Comparing energy above the bulk, layer spacing and band gap across sheets that contain platinum

The following table covers 9 sheets that contain platinum. It shows their calculated energy above the bulk, layer spacing and band gap, obtained with PBE+D3(BJ) in the unnamed code.

```
crystal,form,energy above the bulk (J/m²),layer spacing (Å),band gap (eV)
Pt4Se7S,2 layers,0.69,4.97,0.270
Pt2TeSe3,3 layers,0.81,9.77,0.000
PtS2,4 layers,0.62,4.71,0.415
PtSe2,2 layers,0.71,4.98,0.237
PtTeSe,2 layers,0.89,5.00,0.000
Hf4PtSe2S8,2 layers,0.45,5.86,0.717
HfPt2Se6,2 layers,0.43,5.60,0.581
PtSeS,3 layers,0.75,4.80,0.000
TiPtTeSe3,4 layers,0.54,6.08,0.000
```

It helps to look at a subset. Among the crystals, 3 contain tellurium. Their mean band gap is 0.000 eV, against 0.370 eV for the remaining ones. Sorting the rows by band gap reveals a pattern. Crystals whose band gap is larger tend to have an energy above the bulk that is lower, though not in every case. PtSe2 and TiPtTeSe3 go against this tendency. PtSe2 has the larger band gap of the two (0.237 eV and 0.000 eV), but its energy above the bulk of 0.71 J/m² is higher than that of TiPtTeSe3, which is 0.54 J/m².